For 16 crystals of three elements, the table gives the transverse speed of sound, Young's modulus and bulk modulus as we calculate them with PBEsol, using Quantum ESPRESSO. We take the mean atomic mass from the formula, not from the calculations.

| crystal | transverse speed of sound (km/s) | mean atomic mass (u) | Young's modulus (GPa) | bulk modulus (GPa) |
|---|---|---|---|---|
| B2AsN (P-4m2) | 6.033 | 27.6 | 413.46 | 206.1 |
| B2TeC (I-42d) | 4.940 | 40.3 | 338.47 | 173.6 |
| Y3InN4 (Cmmm) | 4.007 | 54.7 | 260.50 | 169.0 |
| CuScO2 (R-3m) | 3.182 | 35.1 | 127.87 | 149.3 |
| LiAl2Rh (Heusler) | 3.551 | 41.0 | 165.01 | 128.6 |
| HfSiO4 (F-43m) | 2.597 | 45.1 | 62.35 | 112.4 |
| AgAuSn (I4/mmm) | 1.454 | 141.2 | 70.02 | 101.8 |
| Be4TeS3 (P-43m) | 4.128 | 32.5 | 140.69 | 84.7 |
| Y2ZnCu (Heusler) | 2.380 | 76.7 | 89.58 | 73.3 |
| MgZn3Se4 (I-42m) | 2.221 | 67.0 | 62.85 | 60.8 |
| AlAgTe2 (I-42d) | 1.797 | 97.5 | 46.87 | 50.4 |
| Ca2TeSe (P4/mmm) | 2.639 | 71.7 | 72.22 | 45.3 |
| HgAl2Se4 (I-4) | 1.943 | 81.5 | 51.20 | 36.6 |
| Na8Se3O (Pm-3m) | 2.248 | 36.4 | 34.65 | 27.8 |
| CsSnI3 (cubic perovskite) | 1.361 | 126.5 | 21.58 | 18.2 |
| Rb2IF (P4/mmm) | 1.449 | 79.2 | 17.87 | 13.3 |

Crystals with a higher transverse speed of sound mostly have a higher Young's modulus as well. Na8Se3O and AgAuSn go against this tendency: Na8Se3O has the higher transverse speed of sound (2.248 km/s against 1.454 km/s), yet its Young's modulus is lower, 34.65 GPa against 70.02 GPa. The transverse speed of sound is highest for B2AsN, at 6.033 km/s, and lowest for CsSnI3, at 1.361 km/s.